We ran BLYP calculations in the unnamed code on 14 crystals of space group Pm-3n, and the table shows the resulting volume per atom and density.

\begin{tabular}{lrr}
\hline
crystal & volume per atom (Å³) & density (g/cm³) \\
\hline
Pt & 17.29 & 18.74 \\
Hf & 23.22 & 12.76 \\
Pd & 16.80 & 10.52 \\
Bi & 35.35 & 9.82 \\
Mo & 16.65 & 9.57 \\
Tl & 35.78 & 9.49 \\
Ag & 19.92 & 8.99 \\
Co & 11.11 & 8.81 \\
Ni & 11.67 & 8.35 \\
Nb & 19.29 & 8.00 \\
Se & 23.48 & 5.59 \\
B & 6.39 & 2.81 \\
Sr & 57.14 & 2.55 \\
Cs & 126.74 & 1.74 \\
\hline
\end{tabular}

The density ranges from 1.74 g/cm³ for Cs up to 18.74 g/cm³ for Pt. We could not find any clear connection between the volume per atom and the density in these crystals.

Mean atomic mass divided by volume per atom gives the density, and for masses in u and volumes in Å³ the conversion to g/cm³ is a factor of 1.6605. A similar volume per atom does not guarantee a similar density, as Hf and Se show. Their volume per atom values are 23.22 Å³ and 23.48 Å³, but their density values are 12.76 g/cm³ and 5.59 g/cm³.